### Table of maximum atomic spin moment and volume per atom for crystals that contain nickel

This table covers 15 crystals that contain nickel. Its columns give the maximum atomic spin moment and volume per atom. The numbers come from PBE calculations run in the unnamed plane-wave code. Keep in mind that PBE slightly overestimates volumes. The densities are therefore slightly underestimated.

| crystal | max. spin moment of an atom (μB) | volume per atom (Å³) |
|---|---|---|
| NiCu2S3 (P-6m2) | 0.2 | 16.64 |
| AlNi3 (P-3m1) | 0.4 | 11.64 |
| LaNiO3 (R-3c) | 0.5 | 11.48 |
| Zr2CoNi2RuSi4 (C222) | 0.5 | 14.20 |
| In4CoNi5AgPd (Pmm2) | 0.9 | 16.96 |
| TiZnNiO4 (Imma) | 1.5 | 10.83 |
| Co3Ni2W2 (I4mm) | 1.8 | 12.46 |
| CoNiCuRh (Cm) | 1.9 | 12.16 |
| Fe3CoNi2 (Pmmm) | 2.7 | 11.33 |
| Fe2NiRu (P4/mmm) | 2.7 | 12.37 |
| Fe2NiAu (P2/m) | 2.8 | 13.31 |
| Fe3Ni2Ir4Si3 (P-3m1) | 2.8 | 12.74 |
| FeNi6Os (C2/m) | 2.9 | 11.41 |
| CrNiTe2 (P-3m1) | 2.9 | 20.06 |
| MnFeNiPt (Pmm2) | 3.5 | 13.20 |

The volume per atom is largest for CrNiTe2. Its value is 20.06 Å³. The volume per atom is smallest for TiZnNiO4. Its value is 10.83 Å³. The volume per atom and the maximum atomic spin moment do not follow each other in any clear way. Knowing one does not tell you the other in this table. LaNiO3 and FeNi6Os make an instructive pair. The volume per atom is 11.48 Å³ for LaNiO3 and 11.41 Å³ for FeNi6Os. The maximum atomic spin moment, however, is 0.5 μB for LaNiO3 and 2.9 μB for FeNi6Os.